## The electronic permittivity, mean nearest-neighbour distance and birefringence of crystals of two elements

For 11 crystals of two elements, the electronic permittivity, mean nearest-neighbour distance and birefringence come from calculations with r2SCAN+D3(BJ) in the unnamed plane-wave code. The table collects them.

```
crystal    structure  electronic relative permittivity  mean nearest-neighbour distance (Å)  birefringence, extraordinary less ordinary index
GeO2          rutile                               4.0                                 1.87                                            0.0809
SiO2          rutile                               3.2                                 1.76                                            0.0464
TiO2          P6_222                               3.4                                 1.81                                            0.0330
GeO2          P3_121                               3.0                                 1.74                                            0.0295
AlAs     zinc blende                               8.2                                 2.45                                            0.0000
BeSe     zinc blende                               5.6                                 2.22                                            0.0000
MgSe       rock salt                               5.8                                 2.72                                            0.0000
SnS2           Fd-3m                               6.4                                 2.57                                            0.0000
BeTe     zinc blende                               6.9                                 2.43                                            0.0000
ZnSe     zinc blende                               6.4                                 2.44                                            0.0000
Y2O3           P-3m1                               4.1                                 2.26                                           -0.0490
```

As a tendency, the electronic permittivity is higher in crystals whose mean nearest-neighbour distance is larger. MgSe and BeTe break the tendency. With 2.72 Å, MgSe has a larger mean nearest-neighbour distance than BeTe, which has 2.43 Å. Yet the electronic permittivity of MgSe, 5.8, is lower than that of BeTe, 6.9. AlAs has the highest electronic permittivity in the table, 8.2. GeO2 (P3_121) has the lowest, 3.0.